Minimum direct gap and effective electron mass in a set of crystals of space group R3m that contain oxygen

VASP was used with r2SCAN for all entries. The table holds minimum direct gap and effective electron mass. It covers 10 crystals of space group R3m that contain oxygen.

| crystal | minimum direct gap (eV) | electron mass (mₑ) |
|---|---|---|
| MgZnCd2O4 | 0.715 | 0.2 |
| KSiAsO | 0.944 | 0.4 |
| Mg2Zn2CdO5 | 1.042 | 0.3 |
| Sc2CdO4 | 2.680 | 0.5 |
| Sc2ZnO4 | 3.541 | 0.8 |
| MgSc2O4 | 3.780 | 0.8 |
| Cs2CdSeSO6 | 4.046 | 0.7 |
| KClO3 | 5.587 | 1.1 |
| RbClO3 | 5.734 | 1.2 |
| CsClO3 | 5.851 | 1.4 |

CsClO3 has the largest minimum direct gap in the table, at 5.851 eV. MgZnCd2O4 has the smallest, at 0.715 eV. Compare the effective electron mass with the minimum direct gap. Crystals with a larger effective electron mass mostly have a larger minimum direct gap too. This is a tendency, not a rule. Sc2ZnO4 and Cs2CdSeSO6 break this trend. Sc2ZnO4 has the larger effective electron mass of the two, 0.8 mₑ against 0.7 mₑ. Yet its minimum direct gap is smaller: 3.541 eV against 4.046 eV. The mean minimum direct gap is 5.724 eV for the 3 crystals that contain chlorine. It is 2.393 eV for the remaining ones. Here the minimum direct gap grows steadily: KClO3 5.587 eV, RbClO3 5.734 eV, CsClO3 5.851 eV. The only change is one element, going down its group.